Crystals that contain tungsten: density of states near the Fermi level and formation energy

For 10 crystals that contain tungsten, we calculated the density of states near the Fermi level and formation energy with PBE, running Quantum ESPRESSO. Here is what came out. The mean atomic mass in the table follows from the formula alone, so no calculation was needed for it.

| crystal | structure | DOS within 0.2 eV of the Fermi level (states/eV per atom) | formation energy (eV/atom) | mean atomic mass (u) |
|---|---|---|---|---|
| Ta2W2C3N | Fmm2 | 0.4 | −0.394 | 97.45 |
| TaWMo | P3m1 | 0.5 | −0.095 | 153.58 |
| VWN2 | Pmma | 0.5 | −0.651 | 65.70 |
| Nb2W3 | Fmmm | 0.5 | −0.038 | 147.47 |
| TiWSi4 | Amm2 | 0.6 | −0.216 | 57.34 |
| TaW | Amm2 | 0.7 | −0.066 | 182.39 |
| WMoN2 | P4/mmm | 0.8 | 0.126 | 76.95 |
| PdWSi | I4mm | 0.9 | 0.004 | 106.12 |
| AgRu2W | Heusler | 1.0 | 0.366 | 123.46 |
| Ti3W4 | Fmmm | 1.2 | 0.003 | 125.57 |

As a rough rule here, the higher the density of states near the Fermi level, the higher the formation energy. Compare TiWSi4 with Nb2W3. The density of states near the Fermi level is higher for TiWSi4 (0.6 states/eV per atom against 0.5 states/eV per atom), but the formation energy of TiWSi4 is lower (−0.216 eV/atom against −0.038 eV/atom). If we take only the 3 crystals that contain nitrogen, their mean formation energy is −0.306 eV/atom, while the rest of the table averages −0.006 eV/atom.